**Crystals that contain gallium: bulk modulus, density, Young's modulus and volume per atom**

The table below lists the bulk modulus, density, Young's modulus and volume per atom of 11 crystals that contain gallium, calculated with SevenNet-0 in SevenNet.

```
crystal	structure	bulk modulus (GPa)	density (g/cm³)	Young's modulus (GPa)	volume per atom (Å³)
Li2Ga2TeO3	C2	45.17	3.80	42.8	18.0
LiGaSe2	R3m	29.85	4.03	31.8	24.2
Ga6AsP5	R3	71.91	4.21	80.4	21.3
Al2GaInSb4	I-42m	42.90	4.75	39.3	31.7
ScAlGaInO6	Cm	139.38	4.84	154.4	12.1
AlGa2InSb4	Cm	40.48	5.03	38.5	31.7
AlGaIn2Sb4	Cm	38.85	5.07	35.6	33.3
Ga3InSb4	Amm2	38.82	5.32	38.1	31.7
GaInSb2	Ima2	36.51	5.34	34.8	33.3
ScGa2InO6	P-3m1	168.22	5.63	185.4	11.7
GaFe2Sb	P2_1	124.94	8.66	77.8	14.5
```

The density ranges from 3.80 g/cm³ for Li2Ga2TeO3 to 8.66 g/cm³ for GaFe2Sb. We see no clear connection between the density and the bulk modulus among these crystals. The density barely separates Al2GaInSb4 and ScAlGaInO6, at 4.75 g/cm³ and 4.84 g/cm³. The bulk modulus does: 42.90 GPa against 139.38 GPa. Calculations of this kind do not show whether all of these crystals can be made, and some of them exist only on paper.